Listed here are volume per atom and band gap for 7 crystals that contain bromine. The values were obtained from calculations with optB88-vdW in CP2K 2026.2.

```
crystal             volume per atom (Å³)  band gap (eV)
Rb2IBr (P4/mmm)                    45.50          3.882
RhSBr (Pmmn)                       22.47          0.000
KLiSn4Br10 (I422)                  31.20          2.330
HfBrN (Pmmn)                       21.10          2.299
Hf2Ti2BrN4Cl3 (Pm)                 18.58          1.192
CsBr (CsCl type)                   40.34          4.403
InAuBrCl (Amm2)                    25.82          0.000
```

The largest volume per atom in the table is found for Rb2IBr (45.50 Å³), the smallest for Hf2Ti2BrN4Cl3 (18.58 Å³). Where the volume per atom is larger, the band gap is usually larger too. Not all crystals follow this pattern. For InAuBrCl, the volume per atom is 25.82 Å³ and thus larger than the 21.10 Å³ of HfBrN, while the band gap of InAuBrCl (0.000 eV) is smaller than that of HfBrN (2.299 eV).